The table lists the density and maximum zone-centre phonon frequency without LO shift of 14 crystals that contain nickel, calculated with PBEsol in SIESTA 5.4.2.

| crystal | structure | density (g/cm³) | max. phonon at Γ, no LO shift (cm⁻¹) |
|---|---|---|---|
| NiW2 | I4/mmm | 16.66 | 148.4 |
| InNi2Cu | I4/mmm | 9.52 | 249.2 |
| InNi2Cu | P4/mmm | 9.51 | 265.7 |
| GaNi | CsCl type | 8.89 | 206.0 |
| NiPdGe2 | Pmn2_1 | 8.75 | 275.3 |
| NiAgSn2 | P-3m1 | 8.58 | 221.9 |
| In8NiAu | C222 | 8.41 | 188.5 |
| Cd4Ni | I4/mmm | 8.04 | 217.2 |
| Li4NiHg2Sn | R3m | 7.94 | 406.7 |
| CoNiSe3 | R-3 | 6.98 | 261.7 |
| NiO | P4_2/mmc | 6.44 | 665.4 |
| MgNiO2 | R-3m | 5.20 | 539.4 |
| CaNi2Si2 | I4/mmm | 4.74 | 371.7 |
| Mg3Ni | Cu3Au type | 3.15 | 362.6 |

On the whole, the density is lower where the maximum zone-centre phonon frequency without LO shift is higher, although the tendency is not strict. An exception is seen for InNi2Cu (I4/mmm) and In8NiAu: InNi2Cu (I4/mmm) has the higher maximum zone-centre phonon frequency without LO shift of the two (249.2 cm⁻¹ against 188.5 cm⁻¹), yet its density is higher (9.52 g/cm³ against 8.41 g/cm³). The maximum zone-centre phonon frequency without LO shift is highest for NiO, with 665.4 cm⁻¹, and lowest for NiW2, with 148.4 cm⁻¹.